Worked example: volume per atom, density, Young's modulus and bulk modulus of crystals that contain arsenic

The table below lists the volume per atom, density, Young's modulus and bulk modulus of 14 crystals that contain arsenic, all calculated with PET-OMat-S in UPET.

| crystal | structure | volume per atom (Å³) | density (g/cm³) | Young's modulus (GPa) | bulk modulus (GPa) |
|---|---|---|---|---|---|
| La12AlGaAs2 | I4/mmm | 29.5 | 6.7 | 56 | 42 |
| AlIn5Sb3As3 | P3m1 | 31.9 | 5.2 | 53 | 42 |
| Zn2Pb2As3P | C2 | 26.9 | 6.2 | 63 | 49 |
| In3AsP2 | P4mm | 23.0 | 5.8 | 69 | 50 |
| Al2In2SbAs3 | R3m | 28.0 | 4.7 | 66 | 51 |
| In3AsP2 | Pm | 27.5 | 4.8 | 75 | 54 |
| AlGa2SbAs2 | Imm2 | 25.8 | 4.7 | 84 | 55 |
| Al5In2Sb2As5 | R3m | 27.0 | 4.3 | 76 | 56 |
| AlIn4B3Sb4As4 | Imm2 | 25.1 | 5.4 | 57 | 56 |
| Al4GaInAs6 | C222 | 24.5 | 4.2 | 91 | 62 |
| Al2Ga4As3P3 | Cm | 22.2 | 4.0 | 107 | 69 |
| Al5As3P2 | Cm | 22.4 | 3.1 | 106 | 73 |
| Al2InAsN2 | Imm2 | 15.5 | 4.9 | 125 | 98 |
| In2Pt10AsP | Pmmm | 16.5 | 16.4 | 156 | 190 |

On the whole, the bulk modulus decreases as the volume per atom increases. Check Al5In2Sb2As5 and In3AsP2 (P4mm) for yourself. Al5In2Sb2As5 has the larger volume per atom (27.0 Å³, against 23.0 Å³ for In3AsP2 (P4mm)), yet its bulk modulus (56 GPa) is higher than that of In3AsP2 (P4mm) (50 GPa). Looking down the volume per atom column, the largest value belongs to AlIn5Sb3As3 (31.9 Å³) and the smallest to Al2InAsN2 (15.5 Å³). A mean volume per atom of 27.6 Å³ is found for the 5 crystals that contain antimony, and one of 23.1 Å³ for the rest.